### Volume per atom and density of crystals of space group C2

The table below lists the volume per atom and density of 16 crystals of space group C2, calculated with PET-OMAD-S+D3(BJ) in UPET. Keep in mind that the mean atomic mass comes straight from the formula, not from the calculations.

```
crystal       volume per atom (Å³)  mean atomic mass (u)  density (g/cm³)
SiO2                          17.0                    20             1.96
YScSi2O7                      11.9                    27             3.83
TeSeO6                        12.9                    38             4.88
LaLuSi2O7                     13.5                    44             5.39
GaB5Sb3N3                     17.2                    44             4.26
Al2Cu2SeS3                    18.2                    45             4.05
Al2In2S5O                     17.3                    46             4.42
Al3InAs2P2                    22.1                    51             3.82
Ga2Cu2SeS3                    18.4                    55             4.97
In2Cu2SeS3                    20.9                    66             5.29
Zn6TeSe3S2                    21.4                    68             5.31
TaNb3P4                       15.0                    73             8.07
Sc2Au2Se3O3                   16.7                    77             7.63
In3As2P                       26.4                    88             5.50
GaAg2BTe2Se2                  23.1                    89             6.37
Zn2Cd2Te3Se                   28.3                   102             5.99
```

The volume per atom ranges from 11.9 Å³ for YScSi2O7 up to 28.3 Å³ for Zn2Cd2Te3Se. A larger volume per atom tends to come with a higher mean atomic mass in this table. Al2Cu2SeS3 does not fit this tendency. Its volume per atom is larger than that of TaNb3P4 (18.2 Å³ against 15.0 Å³), yet its mean atomic mass is lower (45 u against 73 u). In the series Al2Cu2SeS3 18.2 Å³, Ga2Cu2SeS3 18.4 Å³, In2Cu2SeS3 20.9 Å³, only one element changes, moving down its group, and the volume per atom goes up at every step.